**Table of electron affinity, mean nearest-neighbour distance and band gap for films that contain copper**

Below are 12 films that contain copper. For each, the electron affinity, mean nearest-neighbour distance and band gap were calculated with PBE, using GPAW.

\begin{tabular}{lrrrrr}
\hline
crystal & crystal structure & film & electron affinity (eV) & mean nearest-neighbour distance (Å) & band gap (eV) \\
\hline
CuI(10-10) & wurtzite & 11.1 Å & 3.3 & 2.59 & 1.4 \\
CuBiTeSe(010) & Pmc2\_1 & 13.1 Å & 4.5 & 2.54 & 0.2 \\
GaCuTeSe(010) & Cc & 8.3 Å & 4.0 & 2.45 & 1.0 \\
GaCuSe2(110) & I-42d & 6.0 Å & 4.6 & 2.40 & 0.8 \\
GaCuAsBr(11-20) & R3m & 4.1 Å & 3.5 & 2.36 & 1.8 \\
GaCuAsCl(010) & Cc & 3.9 Å & 3.5 & 2.28 & 2.2 \\
AlCuS2(110) & I-42d & 9.4 Å & 4.0 & 2.25 & 1.5 \\
CuAsS(010) & Pnma & 3.8 Å & 4.9 & 2.24 & 0.0 \\
CuAgS(010) & Cmcm & 3.4 Å & 4.0 & 2.23 & 1.2 \\
CuBS2(110) & I-42d & 3.6 Å & 3.7 & 1.93 & 2.1 \\
NbCuO3(100) & C2/m & 10.2 Å & 4.1 & 1.88 & 1.4 \\
Al2CuAgO4(11-20) & P-6m2 & 5.8 Å & 3.7 & 1.86 & 1.1 \\
\hline
\end{tabular}

At the top of the range lies CuAsS(010), with an electron affinity of 4.9 eV. At the bottom lies CuI(10-10), with 3.3 eV. The band gap and the electron affinity tend to move in opposite directions. Where the band gap is larger, the electron affinity is mostly smaller.

Compare CuBS2(110) and CuI(10-10). The band gap of CuBS2(110) is larger, at 2.1 eV against 1.4 eV. Yet its electron affinity is larger: 3.7 eV against 3.3 eV. The 3 crystals that contain selenium have a mean electron affinity of 4.4 eV. For the others, the mean is 3.9 eV.